Mean nearest-neighbour distance and surface energy of films with (11-20) faces

The mean nearest-neighbour distance and surface energy of 16 films with (11-20) faces were calculated with PET-OMat-S+D3(BJ) in UPET 0.3.1, and the results are collected in the following table.

```
crystal,crystal structure,film,mean nearest-neighbour distance (Å),surface energy (J/m²)
CdTe(11-20),wurtzite,4.7 Å,2.7787,0.307
CdHgTeS(11-20),R3m,6.5 Å,2.5913,0.333
LiInTe2(11-20),P3m1,6.9 Å,2.7104,0.385
CdS(11-20),wurtzite,6.3 Å,2.4959,0.537
In4SbAs3(11-20),P3m1,11.1 Å,2.6678,0.539
In4AsP2N(11-20),R3m,4.1 Å,2.3699,0.556
Ga3SbAs2(11-20),P3m1,8.4 Å,2.4896,0.692
Al2Ga3Sb5(11-20),R3m,8.7 Å,2.6601,0.701
GaP(11-20),wurtzite,3.8 Å,2.3062,0.809
Ga2AsP(11-20),R3m,6.0 Å,2.3780,0.922
CaBe2As2(11-20),P-3m1,7.6 Å,2.3552,0.984
GaAlP2(11-20),R3m,7.8 Å,2.3369,1.090
LuY2Ni3Sb3(11-20),P3m1,9.0 Å,2.6071,1.660
AlGaInN3(11-20),P3m1,6.1 Å,1.9853,2.010
GaAlN2(11-20),P3m1,7.9 Å,1.8647,2.392
Sc3AlN4(11-20),R-3m,6.3 Å,2.0086,2.951
```

The surface energy is highest for Sc3AlN4(11-20), at 2.951 J/m², and lowest for CdTe(11-20), at 0.307 J/m². There is a general tendency for the surface energy to be lower in crystals whose mean nearest-neighbour distance is larger, even if not every pair follows it. LuY2Ni3Sb3(11-20) and In4AsP2N(11-20) go against this tendency. LuY2Ni3Sb3(11-20) has the larger mean nearest-neighbour distance (2.6071 Å against 2.3699 Å), yet its surface energy is higher: 1.660 J/m² against 0.556 J/m².